The following 20 point defects in crystals that contain nitrogen were calculated with MACE-MPA-0 in MACE, and the table reports their distance to the site's neighbours and substitution energy.

```json
[
  {"crystal": "AlN", "crystal structure": "zinc blende", "defect": "Zn-doped, cell of 54 atoms", "mean distance to neighbours (Å)": 2.024, "substitution energy (eV)": 3.13},
  {"crystal": "ZrHfTi2N4", "crystal structure": "Pmmm", "defect": "W-doped, cell of 32 atoms", "mean distance to neighbours (Å)": 2.202, "substitution energy (eV)": 2.76},
  {"crystal": "GaAlN2", "crystal structure": "Pm", "defect": "C-doped, cell of 24 atoms", "mean distance to neighbours (Å)": 2.080, "substitution energy (eV)": 2.56},
  {"crystal": "Sr2ZnN2", "crystal structure": "I4/mmm", "defect": "Bi-doped, cell of 25 atoms", "mean distance to neighbours (Å)": 2.797, "substitution energy (eV)": 2.48},
  {"crystal": "Ga3InN4", "crystal structure": "P3m1", "defect": "Fe-doped, cell of 32 atoms", "mean distance to neighbours (Å)": 2.023, "substitution energy (eV)": 2.40},
  {"crystal": "SiGe5N8", "crystal structure": "I-4", "defect": "Sb-doped, cell of 28 atoms", "mean distance to neighbours (Å)": 2.016, "substitution energy (eV)": 2.14},
  {"crystal": "AgBC4N4", "crystal structure": "P-43m", "defect": "Ga-doped, cell of 40 atoms", "mean distance to neighbours (Å)": 1.956, "substitution energy (eV)": 2.10},
  {"crystal": "Ta2NbN3", "crystal structure": "P-6", "defect": "S-doped, cell of 36 atoms", "mean distance to neighbours (Å)": 2.403, "substitution energy (eV)": 2.07},
  {"crystal": "TaNbN2", "crystal structure": "P-6m2", "defect": "W-doped, cell of 48 atoms", "mean distance to neighbours (Å)": 2.213, "substitution energy (eV)": 1.86},
  {"crystal": "HfTiN2", "crystal structure": "P4/mmm", "defect": "V-doped, cell of 32 atoms", "mean distance to neighbours (Å)": 2.171, "substitution energy (eV)": 1.33},
  {"crystal": "ZrHf4N5", "crystal structure": "R-3m", "defect": "C-doped, cell of 30 atoms", "mean distance to neighbours (Å)": 2.247, "substitution energy (eV)": 1.05},
  {"crystal": "AlGaB2N4", "crystal structure": "P3m1", "defect": "Zn-doped, cell of 32 atoms", "mean distance to neighbours (Å)": 1.917, "substitution energy (eV)": 0.77},
  {"crystal": "LaY4N5", "crystal structure": "R-3m", "defect": "Se-doped, cell of 30 atoms", "mean distance to neighbours (Å)": 2.724, "substitution energy (eV)": 0.61},
  {"crystal": "Y3SiBrN4", "crystal structure": "P-43m", "defect": "Sc-doped, cell of 36 atoms", "mean distance to neighbours (Å)": 2.461, "substitution energy (eV)": 0.40},
  {"crystal": "Al2GaIn2N5", "crystal structure": "R3m", "defect": "S-doped, cell of 30 atoms", "mean distance to neighbours (Å)": 2.410, "substitution energy (eV)": 0.28},
  {"crystal": "Ge2SiN4", "crystal structure": "I-42d", "defect": "Ga-doped, cell of 28 atoms", "mean distance to neighbours (Å)": 1.930, "substitution energy (eV)": -0.01},
  {"crystal": "Hf3Nb5N8", "crystal structure": "Pmm2", "defect": "O-doped, cell of 32 atoms", "mean distance to neighbours (Å)": 2.279, "substitution energy (eV)": -0.82},
  {"crystal": "Zr5HfN6", "crystal structure": "P2/m", "defect": "O-doped, cell of 24 atoms", "mean distance to neighbours (Å)": 2.377, "substitution energy (eV)": -1.43},
  {"crystal": "GaN", "crystal structure": "wurtzite", "defect": "Al-doped, cell of 48 atoms", "mean distance to neighbours (Å)": 1.913, "substitution energy (eV)": -1.86},
  {"crystal": "ZrWN2", "crystal structure": "P-6m2", "defect": "Ta-doped, cell of 32 atoms", "mean distance to neighbours (Å)": 2.188, "substitution energy (eV)": -1.88}
]
```

Comparing the distance to the site's neighbours with the substitution energy across the table reveals no consistent pattern. For S-doped Ta2NbN3 the distance to the site's neighbours is 2.403 Å and the substitution energy 2.07 eV. For O-doped Zr5HfN6 the values are 2.377 Å and −1.43 eV, so only the substitution energy differs appreciably.